This table contains 12 crystals that contain oxygen with their band gap, density and volume per atom, calculated with MS1 in VASP.

```json
[
  {"crystal": "HgO (rock salt)", "band gap (eV)": 0.0, "density (g/cm³)": 12.278, "volume per atom (Å³)": 14.65},
  {"crystal": "PbO2 (Pa-3)", "band gap (eV)": 0.0, "density (g/cm³)": 10.016, "volume per atom (Å³)": 13.22},
  {"crystal": "PbO2 (rutile)", "band gap (eV)": 0.0, "density (g/cm³)": 9.133, "volume per atom (Å³)": 14.50},
  {"crystal": "Hf3GeO8 (Pmmm)", "band gap (eV)": 2.0, "density (g/cm³)": 8.642, "volume per atom (Å³)": 11.79},
  {"crystal": "ReO3 (P6_322)", "band gap (eV)": 0.0, "density (g/cm³)": 8.438, "volume per atom (Å³)": 11.52},
  {"crystal": "Mg2TaO3 (P-3m1)", "band gap (eV)": 0.0, "density (g/cm³)": 7.887, "volume per atom (Å³)": 9.74},
  {"crystal": "ReO3 (ReO3 type)", "band gap (eV)": 0.0, "density (g/cm³)": 7.268, "volume per atom (Å³)": 13.38},
  {"crystal": "RuO2 (rutile)", "band gap (eV)": 0.0, "density (g/cm³)": 6.995, "volume per atom (Å³)": 10.53},
  {"crystal": "In2O3 (C2/m)", "band gap (eV)": 1.3, "density (g/cm³)": 6.857, "volume per atom (Å³)": 13.45},
  {"crystal": "Ba2SnO4 (I4/mmm)", "band gap (eV)": 3.2, "density (g/cm³)": 6.532, "volume per atom (Å³)": 16.61},
  {"crystal": "GdGa3O6 (C2/m)", "band gap (eV)": 2.9, "density (g/cm³)": 6.074, "volume per atom (Å³)": 12.64},
  {"crystal": "Ti3GeO8 (Pmmm)", "band gap (eV)": 1.9, "density (g/cm³)": 4.623, "volume per atom (Å³)": 10.30}
]
```

The values of density give no clear indication of volume per atom here. Density equals the mean atomic mass divided by the volume per atom. With mass in u and volume in Å³, multiplying by 1.6605 gives g/cm³. Among the crystals listed, volume per atom is largest for Ba2SnO4 and smallest for Mg2TaO3, with 16.61 Å³ and 9.74 Å³ respectively.